Using HISS as implemented in the unnamed code, we obtain the Fermi velocity and lattice parameter a of 11 crystals with the Heusler structure, shown in the table.

| crystal | mean Fermi velocity (×10⁵ m/s) | a (Å) |
|---|---|---|
| LiCo2Ge | 8.508 | 5.4799 |
| VAlNi2 | 4.682 | 5.7196 |
| Al2CoIr | 4.493 | 5.8007 |
| TaAlNi2 | 5.670 | 5.9129 |
| Al2RhIr | 5.989 | 5.9322 |
| Al2CuIr | 10.517 | 5.9624 |
| HfAlNi2 | 5.047 | 6.0366 |
| ZrAlNi2 | 4.467 | 6.0657 |
| TaW2Mo | 9.238 | 6.3583 |
| TiTaW2 | 6.336 | 6.3823 |
| TaNbW2 | 7.072 | 6.4278 |

Knowing the lattice parameter a of a crystal here says little about its Fermi velocity. The lattice parameter a ranges from 5.4799 Å for LiCo2Ge to 6.4278 Å for TaNbW2. Al2RhIr and Al2CuIr have nearly the same lattice parameter a (5.9322 Å and 5.9624 Å), but their Fermi velocity differs clearly (5.989 ×10⁵ m/s against 10.517 ×10⁵ m/s).